**Worked example with crystals of space group P-6m2: maximum zone-centre phonon frequency without LO shift, elastic constant C44, minimum optical phonon frequency and mean nearest-neighbour distance**

Below you will find 12 crystals of space group P-6m2. Their maximum zone-centre phonon frequency without LO shift, elastic constant C44, minimum optical phonon frequency and mean nearest-neighbour distance were calculated with SevenNet-0, and SevenNet was the program used.

```
crystal	max. phonon at Γ, no LO shift (cm⁻¹)	C44 (GPa)	min. optical phonon at Γ (cm⁻¹)	mean nearest-neighbour distance (Å)
VMnZnAl9	355.9	9.09	-48.8	2.6175
TaInO2	608.0	2.38	22.1	2.2527
Mn3Al3Co2	352.3	35.86	-84.6	2.3934
YAlNi4	380.1	66.74	55.0	2.4959
Y2GaInO6	665.9	72.89	65.8	2.0864
GaFe6Bi	277.9	21.62	47.8	2.5128
Zr4AlGaC2	498.7	46.53	48.9	2.4877
Ti4TeSe3	254.2	72.44	73.1	2.6222
TaVCN	477.7	73.77	149.5	2.0424
Mn3Al3Rh2	352.1	30.05	-80.5	2.5116
Mn3Al3Ir2	361.7	31.70	-82.2	2.5223
Gd2GaAu2As	177.0	19.65	-41.8	2.8080
```

Next, compare minimum optical phonon frequency and elastic constant C44. In this table, a higher minimum optical phonon frequency usually goes along with a higher elastic constant C44. Exceptions do occur, such as TaInO2 compared with Mn3Al3Co2. With 22.1 cm⁻¹ against -84.6 cm⁻¹, TaInO2 has the higher minimum optical phonon frequency, but its elastic constant C44 (2.38 GPa) is lower than that of Mn3Al3Co2 (35.86 GPa). Another counterexample comes from Gd2GaAu2As and Mn3Al3Ir2. If you look at the minimum optical phonon frequency, Gd2GaAu2As has the higher value (-41.8 cm⁻¹ against -82.2 cm⁻¹). Now look at the elastic constant C44. Here Gd2GaAu2As has 19.65 GPa and Mn3Al3Ir2 has 31.70 GPa, so the elastic constant C44 of Gd2GaAu2As is lower than that of Mn3Al3Ir2. Here is a series in which only one element moves down its group: Mn3Al3Co2 35.86 GPa, Mn3Al3Rh2 30.05 GPa, Mn3Al3Ir2 31.70 GPa. The elastic constant C44 neither rises nor falls all the way through. Whenever a phonon frequency in the table is negative, read it as an imaginary frequency. This means that the structure, as given, is not stable.